The distance to the site's neighbours and change in volume per atom given below were computed for 8 point defects in crystals that contain phosphorus at the CHGNet 0.3.0+D3(BJ) level, with the chgnet package used for all runs.

```
crystal  crystal structure                      defect  mean distance to neighbours (Å)  change in volume (%)
GaBPN                P-6m2   O-doped, cell of 36 atoms                           1.9148                  -8.2
RuPSe               P2_1/c                      25% Te                           2.5189                   5.7
In2AsP               P-4m2  Te-doped, cell of 32 atoms                           2.8911                   2.3
B3P2N               Cmc2_1   C-doped, cell of 48 atoms                           1.6819                  -2.5
In4AsP3              P-43m  Sn-doped, cell of 32 atoms                           2.7656                   1.1
GaIn2P3               Imm2  Zn-doped, cell of 30 atoms                           2.3527                  -1.4
AlInAsP               P3m1  Fe-doped, cell of 36 atoms                           2.1745                  -1.4
Zn3P2             P4_2/nmc  Ge-doped, cell of 40 atoms                           2.5018                   0.5
```

In terms of change in volume per atom, RuPSe with 25% Te comes out on top with 5.7 %, and O-doped GaBPN at the bottom with -8.2 %. A larger change in volume per atom mostly goes together with a larger distance to the site's neighbours in this table. An exception is found for RuPSe with 25% Te and Te-doped In2AsP: RuPSe with 25% Te has the larger change in volume per atom of the two (5.7 % against 2.3 %), yet its distance to the site's neighbours is smaller (2.5189 Å against 2.8911 Å).